# Work function and density of states near the Fermi level of sheets that contain zirconium

So what's in the table: 8 sheets that contain zirconium, with work function and density of states near the Fermi level for each, worked out using PBE in GPAW. For the structures, we started from ones relaxed with PBE+D3(BJ).

```
crystal                     form  work function (eV)  DOS within 0.2 eV of the Fermi level (states/eV per atom)
ZrMo2S6             single layer               6.026                                                       0.56
ZrMoSe4             single layer               5.596                                                       0.56
ZrHfNbTe6               2 layers               4.689                                                       0.53
ZrTaS4              single layer               5.254                                                       0.36
ZrTe2       parallel, Te over Te               4.779                                                       0.32
Zr2HfSnTe8          single layer               4.924                                                       0.29
ZrSnSe4                 2 layers               5.774                                                       0.24
ZrTiSn2Se8              2 layers               5.648                                                       0.24
```

There's no obvious trend connecting density of states near the Fermi level with work function in these data. Of the crystals listed, 3 contain tin. Their density of states near the Fermi level averages 0.26 states/eV per atom, against 0.47 states/eV per atom for the remaining ones.